Crystals of space group Cmmm: volume per atom, density and formation energy

Values: volume per atom, density and formation energy of 8 crystals of space group Cmmm, obtained from PBEsol calculations run in Quantum ESPRESSO 7.5. Mean atomic mass comes from the formula, not from the calculations.

| crystal | volume per atom (Å³) | density (g/cm³) | mean atomic mass (u) | formation energy (eV/atom) |
|---|---|---|---|---|
| ZrRu3N4 | 10.005 | 9.35 | 56 | −0.07 |
| CaAgPt4 | 18.767 | 13.69 | 155 | −0.39 |
| Ni5Si3 | 10.668 | 7.35 | 47 | −0.55 |
| Al3NiRu2 | 12.722 | 7.44 | 57 | −0.70 |
| NbVS4 | 18.223 | 4.13 | 45 | −0.90 |
| MgZnH2F2 | 10.443 | 3.44 | 22 | −1.48 |
| Ti4CN3 | 9.436 | 5.40 | 31 | −1.73 |
| HfNb2VO8 | 11.392 | 6.60 | 45 | −2.82 |

CaAgPt4 has the highest density in the table, 13.69 g/cm³, and MgZnH2F2 the lowest, 3.44 g/cm³. Crystals with a higher mean atomic mass mostly have a higher density as well. Al3NiRu2 goes against this: its mean atomic mass is higher than that of ZrRu3N4 (57 u against 56 u), yet its density is lower (7.44 g/cm³ against 9.35 g/cm³). Al3NiRu2 has heavier atoms than ZrRu3N4, yet is less dense. The reason is the room they take up, 12.722 Å³ per atom against 10.005 Å³.